## Calculated effective hole mass and mean nearest-neighbour distance of crystals of space group P-3m1 that contain oxygen

Each of the 9 crystals of space group P-3m1 that contain oxygen in this table comes with its effective hole mass and mean nearest-neighbour distance, as calculated with PBE in Quantum ESPRESSO 7.5. Keep in mind that some of these crystals exist only on paper, and calculations like these cannot show whether all of them can be made.

| crystal | hole mass (mₑ) | mean nearest-neighbour distance (Å) |
|---|---|---|
| CsAg3O2 | 0.77 | 2.36 |
| RbAg3O2 | 0.77 | 2.34 |
| Mg3SO2 | 0.50 | 2.26 |
| Lu2O3 | 0.77 | 2.20 |
| LaYSc2O6 | 1.65 | 2.13 |
| LuYAl2O6 | 1.20 | 1.94 |
| Al2GaInO6 | 1.53 | 1.93 |
| ScInCu2O4 | 2.83 | 1.92 |
| ScAl3O6 | 0.83 | 1.91 |

A larger mean nearest-neighbour distance mostly comes with a smaller effective hole mass. LaYSc2O6 and ScAl3O6 go against this trend. LaYSc2O6 has the larger mean nearest-neighbour distance (2.13 Å against 1.91 Å), yet its effective hole mass is larger, at 1.65 mₑ against 0.83 mₑ.